## Table of band gap and density for crystals of space group Pbcm

The table lists the band gap and density of 8 crystals of space group Pbcm, calculated with r2SCAN in the unnamed plane-wave code.

| crystal | band gap (eV) | density (g/cm³) |
|---|---|---|
| TaNbN2 | 0.0 | 11.79 |
| TlBiO3 | 0.5 | 8.59 |
| Lu3Si5N9O | 3.2 | 6.44 |
| VTlO3 | 3.1 | 6.05 |
| Y3Si5N9O | 3.0 | 4.26 |
| ZnSiO3 | 4.0 | 3.37 |
| Al3Si5N9O | 1.9 | 3.27 |
| KCSN | 4.5 | 1.92 |

- As a tendency, the density is lower for the crystals with a larger band gap.
- The tendency fails for Lu3Si5N9O and Al3Si5N9O. Although Lu3Si5N9O has the larger band gap, 3.2 eV against 1.9 eV, its density of 6.44 g/cm³ is higher than the 3.27 g/cm³ of Al3Si5N9O.
- The band gap ranges from 0.0 eV for TaNbN2 to 4.5 eV for KCSN.